## Minimum direct gaps for crystals that contain gallium

For 13 crystals that contain gallium, I calculated the minimum direct gaps with LDA, using GPAW. The values are collected below. The geometries used here come from an earlier relaxation with PBEsol. The mean atomic mass is not a result of the calculations. It follows directly from the formula.

```
crystal      structure  minimum direct gap (eV)  mean atomic mass (u)
Y2AlGaAs4           Cm                    0.538                    72
Ga3As2P           P3m1                    0.628                    65
AlGa2BP4            Pm                    0.717                    38
AlGa2As3          Imm2                    0.795                    65
AlGa2AsP2        I-4m2                    1.307                    51
ScGaCu2O4        P-3m1                    1.538                    38
Sc2AlGaS6           R3                    1.751                    38
GaP        zinc blende                    1.754                    50
AlGa2P3           Imm2                    1.863                    43
Al5GaP6           P31m                    2.060                    33
GaN           wurtzite                    2.092                    42
LiGaO2        I4_1/amd                    3.654                    27
Li2AlGaO4           Pc                    4.102                    22
```

Y2AlGaAs4 shows the smallest minimum direct gap (0.538 eV), and Li2AlGaO4 the largest (4.102 eV). As a rule, though not without exceptions, a higher mean atomic mass goes together with a smaller minimum direct gap in this table.

Compare GaP with AlGa2BP4. The mean atomic mass is 50 u for GaP and 38 u for AlGa2BP4, so it is higher for GaP, yet the minimum direct gap of GaP, 1.754 eV, is larger than the 0.717 eV of AlGa2BP4. Of the crystals listed, 3 contain oxygen. Their mean minimum direct gap is 3.098 eV, while the others have a mean of 1.351 eV.

As a caveat, the calculations do not demonstrate that all of these crystals can be produced. Some of them have so far been described only on paper.